Crystals that contain nitrogen: calculated Debye temperature and shear modulus

This memo reports the Debye temperature and shear modulus of 16 crystals that contain nitrogen. All values were calculated with r2SCAN using the unnamed plane-wave code.

```
crystal	structure	elastic Debye temperature (K)	shear modulus (GPa)
Ti3SiN2	Amm2	409.6	34.17
Ga5AsP3N	Imm2	443.2	59.85
AlIn3N4	P-43m	455.2	68.66
MgZrN2	P3m1	567.9	74.18
NbMoN	P3m1	444.0	84.03
Hf3AlN	Cmcm	395.1	107.70
ZrHf2NbN4	I-4m2	560.6	157.34
Sc3AlN4	Pmmm	937.4	167.09
Zr2TaNbN4	P-6m2	628.5	171.20
CrN	I4/mmm	889.3	192.73
Ta5Mo3N8	Amm2	584.7	193.14
Hf3Ta5N8	Amm2	542.6	195.70
WMo3N4	P-6m2	712.2	236.42
TaNbN2	P-6m2	683.5	244.25
Ta2VN3	R32	682.5	250.42
V2WCN2	P3m1	818.3	266.18
```

At 937.4 K, the Debye temperature of Sc3AlN4 is the highest in this set. That of Hf3AlN, at 395.1 K, is the lowest. A tendency is apparent: where the shear modulus is higher, the Debye temperature is usually higher as well. This does not hold for Ta2VN3 and Sc3AlN4. The shear modulus is 250.42 GPa for Ta2VN3 and 167.09 GPa for Sc3AlN4, whereas the Debye temperature is 682.5 K for Ta2VN3 and 937.4 K for Sc3AlN4, so that the Debye temperature of Ta2VN3 is lower. A close match in shear modulus does not imply a close match in Debye temperature. The shear modulus of CrN is 192.73 GPa and that of Hf3Ta5N8 is 195.70 GPa, while the corresponding Debye temperatures are 889.3 K and 542.6 K.